# Mean nearest-neighbour distance, density and minimum direct gap in crystals that contain bismuth

Listed are 9 crystals that contain bismuth with their mean nearest-neighbour distance, density and minimum direct gap, as calculated with revPBE+D3(BJ) in CP2K 2026.2.

| crystal | structure | mean nearest-neighbour distance (Å) | density (g/cm³) | minimum direct gap (eV) |
|---|---|---|---|---|
| BiClO | P4/nmm | 2.59 | 7.732 | 2.71 |
| NaBiSe2 | R-3m | 2.95 | 6.294 | 1.26 |
| BiTeCl | P6_3mc | 2.99 | 6.526 | 1.18 |
| TlBiI4 | Cmmm | 3.13 | 5.427 | 1.03 |
| AuBiCl4 | Cmmm | 2.69 | 5.347 | 0.93 |
| AgBiTeSe | R3m | 2.81 | 7.006 | 0.80 |
| K3Bi | Fm-3m | 3.70 | 3.481 | 0.53 |
| Cs2LiBiBr6 | P4/mmm | 2.99 | 4.379 | 0.38 |
| Rb3Bi | Fm-3m | 3.91 | 4.189 | 0.34 |

The minimum direct gap broadly follows the density: crystals whose density is higher mostly have a larger minimum direct gap. Although the density of AgBiTeSe is higher than that of NaBiSe2 (7.006 g/cm³ against 6.294 g/cm³), its minimum direct gap is smaller (0.80 eV against 1.26 eV). The density ranges from 3.481 g/cm³ for K3Bi to 7.732 g/cm³ for BiClO.